For 13 crystals of space group P-3m1, the basal-plane product of resistivity and mean free path, basal-plane Drude plasma energy and Poisson's ratio were calculated at the PBE level in VASP. The results are tabulated below.

```
crystal,basal-plane product of resistivity and mean free path (×10⁻¹⁶ Ω m²),basal-plane Drude plasma energy (eV),Poisson's ratio
LiMg2Ag3,9.274,7.901,0.35
Sc3CuRu2,18.127,3.614,0.31
NiPd,5.593,5.760,0.37
Hf2TiC3,26.666,3.512,0.20
ScAl2Ru3,9.274,4.715,0.31
Sc2AlRu3,10.856,4.538,0.33
Al3Rh2Ru,14.474,5.421,0.26
Be2AlNi3,7.050,6.440,0.37
Sc3Cu2Ru,10.874,4.704,0.32
Al3NiCu2,11.971,6.675,0.33
Al3Ni2Rh,8.490,6.052,0.36
Al3CoRh2,17.117,4.472,0.27
Al3Rh2Ir,16.680,4.715,0.29
```

The 4 crystals that contain nickel had a mean Poisson's ratio of 0.36, the others one of 0.29. Crystals with a higher Poisson's ratio generally had a smaller basal-plane product of resistivity and mean free path. Sc3CuRu2 and Al3Rh2Ru went against this trend. Sc3CuRu2 had the higher Poisson's ratio of the two (0.31 against 0.26), yet its basal-plane product of resistivity and mean free path was larger: 18.127 ×10⁻¹⁶ Ω m² against 14.474 ×10⁻¹⁶ Ω m². The tendency also failed for Al3NiCu2 compared with ScAl2Ru3. The Poisson's ratio was higher for Al3NiCu2, at 0.33 against 0.31 for ScAl2Ru3, and yet the basal-plane product of resistivity and mean free path of Al3NiCu2, at 11.971 ×10⁻¹⁶ Ω m², was larger than the 9.274 ×10⁻¹⁶ Ω m² of ScAl2Ru3.